In this example, 12 films with (110) faces are compared. Their minimum direct gap and electron affinity were calculated with r2SCAN+D3(BJ), using VASP. Before these calculations, the crystal structures had been relaxed with r2SCAN.

```
crystal        crystal structure    film  minimum direct gap (eV)  electron affinity (eV)
AlAs(110)            zinc blende  10.0 Å                     1.61                   4.445
InAs(110)            zinc blende  10.8 Å                     0.95                   4.144
CuCl(110)            zinc blende   5.6 Å                     1.99                   3.716
Mg2Si(110)          antifluorite   4.5 Å                     0.85                   3.035
Na3Sb(110)                 Fm-3m  10.7 Å                     0.68                   2.682
AlN(110)             zinc blende  15.5 Å                     3.52                   2.538
CsTlICl(110)                P4mm   3.4 Å                     3.28                   1.835
Na3BrCl2(110)             I4/mmm  11.4 Å                     5.60                   1.285
Li2SiO3(110)              Cmc2_1  14.0 Å                     5.07                   1.035
NaH(110)               rock salt   6.8 Å                     4.15                   0.959
BaO2(110)                 I4/mmm  16.0 Å                     2.72                   0.621
CsKF2(110)                P4/mmm   8.6 Å                     5.18                   0.349
```

The smallest minimum direct gap in this set, 0.68 eV, belongs to Na3Sb(110), and the largest minimum direct gap, 5.60 eV, belongs to Na3BrCl2(110). As a rule, crystals with a larger minimum direct gap are seen to have a smaller electron affinity, although there are exceptions. Not all crystals follow the trend, as AlAs(110) and Na3Sb(110) show. The minimum direct gap is larger for AlAs(110) (1.61 eV versus 0.68 eV), but the electron affinity of AlAs(110), 4.445 eV, is larger than that of Na3Sb(110), 2.682 eV. A second case of this kind is given by Na3BrCl2(110) and BaO2(110). The minimum direct gap is 5.60 eV for Na3BrCl2(110) and 2.72 eV for BaO2(110), so it is larger for Na3BrCl2(110). The electron affinity, however, is 1.285 eV for Na3BrCl2(110) and 0.621 eV for BaO2(110), which means that it is larger for Na3BrCl2(110).